Listed below are the mean nearest-neighbour distance and minimum direct gap of 7 single layers. All values were obtained from calculations with PBEsol in Quantum ESPRESSO.

```
crystal,mean nearest-neighbour distance (Å),minimum direct gap (eV)
Cu2IBr,2.49,1.5
Mg2PBr,2.49,0.8
NbAlAs2Br2,2.52,0.7
NbAlAs2I2,2.59,0.7
NbAlAs2Cl2,2.42,0.7
GaSb3Te5Se,2.83,0.6
As,2.46,0.3
```

Cu2IBr is found to have the largest minimum direct gap in the table (1.5 eV), while As has the smallest (0.3 eV). The minimum direct gap and the mean nearest-neighbour distance do not appear to be related in any clear way here. The mean minimum direct gap is 1.0 eV among the 3 crystals that contain bromine and 0.6 eV among those that do not.